The Poisson's ratio and elastic constant C44 were calculated for 18 crystals of two elements. The method is PET-OMAD-S. The program is UPET.

| crystal | Poisson's ratio | C44 (GPa) |
|---|---|---|
| LiSb (P4/mmm) | 0.336 | 6.55 |
| AgI (zinc blende) | 0.430 | 7.44 |
| LiBi (P4/mmm) | 0.325 | 9.68 |
| LuTl3 (Cu3Au type) | 0.404 | 18.29 |
| SiSb2 (Pa-3) | 0.357 | 22.30 |
| CaB6 (Pm-3m) | 0.279 | 32.54 |
| Nb3Al (Pm-3n) | 0.355 | 36.72 |
| ZrO2 (P4_2/nmc) | 0.308 | 40.77 |
| CaCu5 (P6/mmm) | 0.304 | 47.62 |
| Ti3Hg (Cu3Au type) | 0.366 | 56.18 |
| WO3 (P6/mmm) | 0.240 | 56.89 |
| Hf2Cd (I4/mmm) | 0.290 | 59.94 |
| HfCd (P4/nmm) | 0.275 | 61.98 |
| Hf3Pt4 (I4/mmm) | 0.323 | 73.42 |
| TiZn3 (Cu3Au type) | 0.275 | 76.03 |
| Al5W (P6_322) | 0.214 | 107.18 |
| NbGe2 (I4/mmm) | 0.221 | 123.45 |
| AlOs (CsCl type) | 0.295 | 147.14 |

The largest value of the Poisson's ratio is 0.430, for AgI. The smallest is 0.214, for Al5W. Crystals with a higher elastic constant C44 mostly have a lower Poisson's ratio. Hf3Pt4 is an exception. Its elastic constant C44 is higher than that of CaB6 (73.42 GPa against 32.54 GPa). But its Poisson's ratio is higher: 0.323 against 0.279. AlOs and WO3 are another exception. AlOs has the higher elastic constant C44 (147.14 GPa against 56.89 GPa), but its Poisson's ratio is higher: 0.295 against 0.240. Ti3Hg and WO3 have nearly the same elastic constant C44, 56.18 GPa and 56.89 GPa. Their Poisson's ratio differs clearly: 0.366 against 0.240.